# Table of minimum direct gap and effective hole mass for crystals that contain zinc

For 9 crystals that contain zinc, the minimum direct gap and effective hole mass were calculated with LDA (VWN) in FLEUR MaX-R8.1 and collected in the table below. Before these calculations, all structures were relaxed with PBE. The mean atomic mass was worked out from the formula and was not part of the computed results.

```
crystal,structure,minimum direct gap (eV),hole mass (mₑ),mean atomic mass (u)
ZnSiN2,R3m,0.691,0.575,30.37
NaZnHCl2,Pmmm,3.073,1.219,32.06
MgZn3O4,Amm2,1.209,0.601,35.56
Zn5SnS6,P3m1,0.899,0.530,53.16
Zn5HgS6,P3m1,0.665,0.432,59.99
Zn2SeS,P3m1,1.145,0.281,60.45
Zn5PbS6,P3m1,1.207,0.525,60.54
MgZnSe2,P3m1,1.311,0.307,61.91
ZnTe,zinc blende,0.837,0.147,96.49
```

The largest effective hole mass in the table belonged to NaZnHCl2 (1.219 mₑ), the smallest to ZnTe (0.147 mₑ). In most pairs of crystals, the one with the higher mean atomic mass had the smaller effective hole mass. An example that did not follow was NaZnHCl2 against ZnSiN2. The mean atomic mass was 32.06 u for NaZnHCl2 and 30.37 u for ZnSiN2, yet the effective hole mass of NaZnHCl2 (1.219 mₑ) was larger than that of ZnSiN2 (0.575 mₑ).